The table below lists the effective electron mass and maximum zone-centre phonon frequency without LO shift of 11 crystals that contain sodium, all calculated with PBEsol in Quantum ESPRESSO.

```
crystal   structure  electron mass (mₑ)  max. phonon at Γ, no LO shift (cm⁻¹)
NaAgBrCl        R3m               0.290                                 167.6
NaAgCl2      P4/mmm               0.294                                 215.2
NaSrP        P4/nmm               0.086                                 271.2
Na3LiCl4      P-43m               0.483                                 315.4
NaLi2As     Heusler               0.290                                 330.7
NaBrF        I4/mmm               0.655                                 344.7
NaHfCuN2      P-4m2               0.278                                 513.3
Na2Li3F5     I4/mmm               0.783                                 603.1
Na6S5O           P3               0.394                                 663.0
NaPN2         I-42d               0.884                                1087.0
NaN3           R-3m               1.469                                2213.4
```

The two ends of the range in maximum zone-centre phonon frequency without LO shift are marked by NaN3, with 2213.4 cm⁻¹, and by NaAgBrCl, with 167.6 cm⁻¹. The effective electron mass and the maximum zone-centre phonon frequency without LO shift broadly rise together. Where the effective electron mass is larger, the maximum zone-centre phonon frequency without LO shift is usually higher too. The trend does not hold for every pair. For NaAgCl2 the effective electron mass is 0.294 mₑ, larger than the 0.278 mₑ of NaHfCuN2, but the maximum zone-centre phonon frequency without LO shift of NaAgCl2 is 215.2 cm⁻¹, which is lower than the 513.3 cm⁻¹ found for NaHfCuN2.